## Calculated distance to the site's neighbours and density of states near the Fermi level for point defects in crystals that contain nickel

For 10 point defects in crystals that contain nickel, the distance to the site's neighbours and density of states near the Fermi level were calculated with LDA, using SIESTA 5.4.2, and are collected in the following table.

| crystal | crystal structure | defect | mean distance to neighbours (Å) | DOS within 0.4 eV of the Fermi level (states/eV per atom) |
|---|---|---|---|---|
| AlNi2As | Pmn2_1 | 12.5% Zn, −0.8% biaxial strain in the (001) plane | 2.53 | 0.36 |
| Al3NiRu2 | Cmmm | 25% Au, +0.75% biaxial strain in the (001) plane | 2.75 | 0.35 |
| NiPt3 | Cu3Au type | 16.7% Zn | 2.67 | 1.09 |
| NiSi | P2_13 | 6.25% Al | 2.50 | 0.40 |
| Al3Ni | P-6m2 | 25% Cu | 2.47 | 0.41 |
| Ni3Sn2S2 | R-3m | 25% As | 2.69 | 0.48 |
| NiSi2 | fluorite | Pt-doped, cell of 24 atoms | 2.44 | 0.28 |
| YNi2Si2 | I4/mmm | 10% Cu | 2.32 | 0.54 |
| FeCoNiPd | Pmmm | 25% Au | 2.63 | 0.86 |
| Ti3Co2NiSi3 | Amm2 | 16.7% In | 2.61 | 0.69 |

The distance to the site's neighbours is largest for Al3NiRu2 with 25% Au (2.75 Å) and smallest for YNi2Si2 with 10% Cu (2.32 Å). When the crystals are compared by distance to the site's neighbours and by density of states near the Fermi level, no clear connection between the two is found.